## Calculated band gaps for crystals of space group R-3

The following table covers 13 crystals of space group R-3 and gives their band gaps as calculated with PBE in GPAW. The crystal structures come from an earlier relaxation with PBEsol. The calculations do not produce the mean atomic mass. The formula determines it.

```
crystal,mean atomic mass (u),band gap (eV)
Al2O3,20.39,5.94
Na3YCl6,37.06,5.29
KTaO3,53.61,4.56
Hf3GeO8,61.34,3.62
Ba2TaBiO6,76.06,2.47
ZnGeO3,37.20,2.44
HfWH2O6,46.03,2.14
Li16Ta2P8O,27.29,1.86
CuSbC2O6,30.53,0.93
La2MnFeO6,48.46,0.00
Si,28.09,0.00
NbAg2OsO6,59.49,0.00
HfTa3O8,70.78,0.00
```

We see no clear trend linking the band gap to the mean atomic mass in these data. The band gap hardly separates Ba2TaBiO6 (2.47 eV) from ZnGeO3 (2.44 eV), while the mean atomic mass does: 76.06 u against 37.20 u.